For 17 crystals of space group Pm, the densities of states near the Fermi level below were calculated with PBEsol using Quantum ESPRESSO. The mean atomic mass is not a calculated result. It follows directly from the formula.

| crystal | mean atomic mass (u) | DOS within 0.2 eV of the Fermi level (states/eV per atom) |
|---|---|---|
| CoAgPdSn | 98.0 | 0.893 |
| PtIrSi | 138.5 | 0.582 |
| TiNi2PdSi4 | 48.0 | 0.575 |
| Ag3Pd3Sn2 | 110.0 | 0.453 |
| Ti2NiPtSi4 | 57.7 | 0.432 |
| Co3NiSi3Ge | 49.0 | 0.400 |
| Nb3GeSnC3 | 63.3 | 0.383 |
| ZrHfPd2Si4 | 74.4 | 0.370 |
| CoNi2IrSi4 | 60.1 | 0.356 |
| Co3PdSi3Ge | 55.0 | 0.344 |
| NiPdPt2Ge4 | 105.7 | 0.288 |
| Zr3TiSi4 | 54.2 | 0.284 |
| PtIr3Si3Ge | 116.1 | 0.254 |
| PdPt3SiGe3 | 117.2 | 0.245 |
| NiPtSi | 94.0 | 0.231 |
| Ga3SbAs3P | 73.3 | 0.168 |
| Si2GeC | 35.2 | 0.074 |

In this set, CoAgPdSn has the highest density of states near the Fermi level: 0.893 states/eV per atom. Si2GeC lies at the other end, with 0.074 states/eV per atom. In this table, knowing the density of states near the Fermi level of a crystal tells you little about its mean atomic mass. The two are not clearly linked.